### Table: distance to the site's neighbours, substitution energy and change in volume per atom for tellurium-doped crystals

We look at 13 tellurium-doped crystals in this table. The columns hold the distance to the site's neighbours, substitution energy and change in volume per atom. Every value was calculated with the unnamed code using PBEsol.

| crystal | crystal structure | defect | mean distance to neighbours (Å) | substitution energy (eV) | change in volume (%) |
|---|---|---|---|---|---|
| SrCuO2 | P4/mmm | Te-doped, cell of 32 atoms | 2.041 | 0.0 | 3.0 |
| ZrO2 | P4_2/nmc | Te-doped, cell of 24 atoms | 2.090 | 8.0 | 2.2 |
| Ge3N4 | P6_3/m | Te-doped, cell of 28 atoms | 2.104 | 4.6 | 1.2 |
| LiNbO3 | R3c | Te-doped, cell of 40 atoms | 2.159 | 7.5 | 4.8 |
| In2Si2O7 | C2/m | Te-doped, cell of 55 atoms | 2.215 | 4.0 | 1.1 |
| Cs2PtIBr3 | Amm2 | Te-doped, cell of 28 atoms | 2.521 | 1.8 | 0.4 |
| Ga2Se2S | Imm2 | Te-doped, cell of 45 atoms | 2.611 | 0.6 | 1.2 |
| CdGeAs2 | I-42d | Te-doped, cell of 32 atoms | 2.772 | 0.4 | 2.3 |
| ScZrAgSe4 | Imma | Te-doped, cell of 56 atoms | 2.818 | 0.8 | 0.6 |
| GaCuSe2 | I-42d | Te-doped, cell of 32 atoms | 2.826 | 2.9 | 1.9 |
| Zr5S8 | R-3m | Te-doped, cell of 52 atoms | 2.831 | 1.8 | 1.4 |
| SnS2 | Fd-3m | Te-doped, cell of 48 atoms | 2.862 | 0.8 | 1.3 |
| Bi2SeO2 | I4/mmm | Te-doped, cell of 25 atoms | 3.559 | 0.5 | 1.9 |

In this table, knowing the change in volume per atom of a crystal tells you little about its distance to the site's neighbours. The two are not clearly linked. The mean change in volume per atom is 2.6 % for the 5 crystals that contain oxygen. It is 1.3 % for the others in the table. The defect energies refer to exchange of atoms with the pure elements. The defects themselves are neutral.